## Table of mean nearest-neighbour distance, Grüneisen parameter and formation energy for crystals of space group P-3m1

The following table holds calculated values. It gives the mean nearest-neighbour distance, Grüneisen parameter and formation energy for 12 crystals of space group P-3m1. The calculations used PBEsol in VASP 6.6.1.

| crystal | mean nearest-neighbour distance (Å) | Grüneisen parameter at 300 K | formation energy (eV/atom) |
|---|---|---|---|
| BaCd2P2 | 2.76 | 1.45 | -0.6158 |
| Y3In2Ag | 3.14 | 1.54 | -0.4776 |
| BaCd2Sb2 | 3.00 | 1.26 | -0.5284 |
| BaCd2As2 | 2.84 | 1.46 | -0.6406 |
| Sc2AlNi3 | 2.58 | 1.81 | -0.5654 |
| Cs2RbCl3 | 3.45 | 2.33 | -1.9725 |
| Y3Mg2Tl | 3.17 | 1.36 | -0.2483 |
| BeAl2Rh3 | 2.49 | 1.85 | -0.9560 |
| Ca3Tl2Cd | 3.27 | 1.50 | -0.4616 |
| MgZn2O3 | 2.12 | 1.88 | -1.8637 |
| CaCd2P2 | 2.67 | 1.50 | -0.5850 |
| RbAu3Se2 | 2.65 | 1.02 | -0.3693 |

Crystals with a higher formation energy mostly have a smaller Grüneisen parameter. Compare Y3In2Ag with BaCd2P2. The formation energy is higher for Y3In2Ag (-0.4776 eV/atom against -0.6158 eV/atom). The Grüneisen parameter is larger for Y3In2Ag (1.54 against 1.45). This runs against the tendency.